For 17 crystals that contain bismuth I computed the density and volume per atom with PBE. The calculations were carried out in GPAW, and the table summarizes the results. The mean atomic mass is given for reference and comes from the chemical formula, not from any calculation.

```
crystal,structure,density (g/cm³),mean atomic mass (u),volume per atom (Å³)
Al3BiO6,R3,6.189,39,10.35
CrAgMoBiO8,I-4,6.089,49,13.47
Na2Bi2SO3,Imm2,5.467,68,20.65
NaBiS2,P4/mmm,5.279,74,23.28
TlBiSeO,P4/mmm,8.742,127,24.14
InGe2BiP4,I-4,5.046,74,24.39
Mn2BiBr,P-6m2,6.625,100,24.99
Pb3BiN,Pm-3m,10.479,169,26.77
AlBiAsP,P3m1,4.995,85,28.41
Al3Ga3Bi2Sb3As,Cm,5.324,96,29.84
Sr2BiH,P4/mmm,5.019,96,31.86
Mn2CuBiTe4,Cm,5.627,112,32.93
PbBi,rock salt,9.963,208,34.68
Hg2BiCl,R3m,7.028,161,38.14
Ba3La2Bi3,P-4m2,6.576,165,41.56
Ba3SrBiSb,Pmmm,5.232,138,43.92
Rb3Bi,P6_3/mmc,3.605,116,53.59
```

I observe a general tendency for the mean atomic mass to be higher in crystals whose volume per atom is larger, with some exceptions. An exception is Rb3Bi: its volume per atom of 53.59 Å³ is larger than that of Pb3BiN (26.77 Å³), but its mean atomic mass is lower, 116 u compared with 169 u. The comparison of Al3Ga3Bi2Sb3As with TlBiSeO runs against the tendency too: the volume per atom is larger for Al3Ga3Bi2Sb3As (29.84 Å³) than for TlBiSeO (24.14 Å³), but the mean atomic mass of Al3Ga3Bi2Sb3As (96 u) is lower than the 127 u I calculate for TlBiSeO. At 53.59 Å³, the volume per atom of Rb3Bi is the largest in the table. The smallest volume per atom, 10.35 Å³, belongs to Al3BiO6. The densities obtained with PBE are expected to be slightly below measured values, because PBE usually gives slightly larger volumes. These calculations leave open whether each crystal can be made. Some of the structures exist only on paper.